Calculated values of density of states near the Fermi level and formation energy for crystals of space group R-3m

We calculated the density of states near the Fermi level and formation energy of 18 crystals of space group R-3m with r2SCAN+SOC, running the unnamed code, and the values are set out in the table below.

| crystal | DOS within 0.2 eV of the Fermi level (states/eV per atom) | formation energy (eV/atom) |
|---|---|---|
| HfZn3Ga3 | 0.3 | -0.19 |
| AgInTe2 | 0.5 | -0.26 |
| InCuSn | 0.4 | -0.01 |
| Hf3N2 | 0.3 | -1.61 |
| Pt3Ru2 | 1.0 | 0.00 |
| YHfN2 | 0.2 | -1.98 |
| CuAgSn | 0.3 | 0.11 |
| WB3 | 0.1 | -0.30 |
| V3Mo2 | 0.8 | -0.12 |
| InAuTe2 | 0.5 | -0.18 |
| Nb2AlC | 0.6 | -0.51 |
| Ti3Mo2 | 1.2 | -0.11 |
| InCu2N | 0.5 | 0.51 |
| CuAuSn | 0.3 | 0.01 |
| W3N2 | 0.4 | 0.07 |
| Zn2InN | 0.2 | 0.14 |
| InCd2N | 0.4 | 0.34 |
| Ti3N2 | 0.4 | -1.68 |

In this table, knowing the density of states near the Fermi level of a crystal said little about its formation energy. The values of the formation energy spanned the range between YHfN2, with -1.98 eV/atom, and InCu2N, with 0.51 eV/atom. The mean formation energy was -1.26 eV/atom for the 3 crystals that contain hafnium and -0.13 eV/atom for the others.